# Crystals of the WC type: volume per atom, lattice parameter c and formation energy

In this exercise we work with 16 crystals of the WC type, whose volume per atom, lattice parameter c and formation energy were computed at the PET-OMat-S level in UPET. Keep in mind that the mean atomic mass follows from the formula alone.

```
crystal  volume per atom (Å³)  mean atomic mass (u)   c (Å)  formation energy (eV/atom)
MgTi                    19.07                 36.09  5.1958                        0.21
AgIr                    15.93                150.05  4.8603                        0.36
AuPd                    16.64                151.69  4.6942                       -0.06
InAg                    21.47                111.34  4.6109                        0.00
AlAg                    16.83                 67.43  4.4417                       -0.06
CuRu                    13.06                 82.31  4.3695                        0.32
RhRu                    13.90                101.99  4.3178                        0.03
CoPt                    13.57                127.01  4.2571                       -0.03
NiPt                    13.53                126.89  4.2564                       -0.02
CoPd                    13.37                 82.68  4.2516                        0.10
CoNi                    10.80                 58.81  4.0457                        0.00
TiCo                    13.42                 53.40  3.9347                       -0.05
FeCo                     9.99                 57.39  3.9275                        0.07
AlP                     16.81                 28.98  3.0862                       -0.13
ZrN                     12.44                 52.62  2.9200                       -1.43
GeC                     11.44                 42.32  2.7923                        1.57
```

At the top of the range stands MgTi, with a lattice parameter c of 5.1958 Å. At the bottom stands GeC, with 2.7923 Å. If the rows are compared pairwise, the one with the larger volume per atom usually also has the larger lattice parameter c. Against the tendency, AlP combines a larger volume per atom than CuRu (16.81 Å³ against 13.06 Å³) with a lattice parameter c that is smaller (3.0862 Å against 4.3695 Å). The 3 crystals that contain silver have a mean lattice parameter c of 4.6376 Å. The others average 4.0038 Å. Consider the series CoNi 4.0457 Å, CoPd 4.2516 Å, CoPt 4.2571 Å. One element is replaced by the next heavier member of its group each time, and each step raises the lattice parameter c. For AuPd the volume per atom is 16.64 Å³, for AlP it is 16.81 Å³, nearly equal. Their lattice parameter c, however, is 4.6942 Å and 3.0862 Å respectively.